We calculated the density and volume per atom of 12 crystals of space group Fmmm with CHGNet 0.3.0, using the chgnet package, and collected the results in this table. The mean atomic mass isn't a calculated result. It follows directly from the formula.

```
crystal      density (g/cm³)  mean atomic mass (u)  volume per atom (Å³)
TaW2                    18.1                   183                  16.8
NbW2                    15.2                   154                  16.8
HfCoW                   14.9                   140                  15.6
TiW2                    14.2                   139                  16.2
W3Mo4                   13.8                   134                  16.1
WMo2                    13.0                   125                  16.1
Nb2Mo5                   9.6                    95                  16.5
NbW2Si6                  8.2                    70                  14.1
W3Mo2Si10                8.3                    68                  13.6
Cd3Br2Cl2F2              3.7                    67                  30.2
Co                       8.9                    59                  11.0
Mn                       8.3                    55                  10.9
```

The mean atomic mass and the density mostly move together, so a higher mean atomic mass usually means a higher density. NbW2Si6 doesn't follow this tendency: its mean atomic mass is higher than that of Co (70 u against 59 u), yet its density is lower (8.2 g/cm³ against 8.9 g/cm³). The density of NbW2Si6 is lower than that of Co, even though its atoms are heavier. The reason is that they take up more room: 14.1 Å³ per atom against 11.0 Å³. Since density is the mean atomic mass divided by the volume per atom, the extra volume more than cancels the extra mass. Cd3Br2Cl2F2 and Mn also go against the trend. Cd3Br2Cl2F2 has the higher mean atomic mass (67 u against 55 u), yet its density is lower (3.7 g/cm³ against 8.3 g/cm³). The volume per atom explains why Cd3Br2Cl2F2 is less dense than Mn despite its heavier atoms: 30.2 Å³ for Cd3Br2Cl2F2 against 10.9 Å³ for Mn. With density equal to mean atomic mass over volume per atom, the extra room wins out over the higher mass. The mean density is 13.2 g/cm³ across the 8 crystals that contain tungsten, compared with 7.6 g/cm³ across the others. At 18.1 g/cm³, the density of TaW2 is the highest density here. The lowest density is that of Cd3Br2Cl2F2, at 3.7 g/cm³.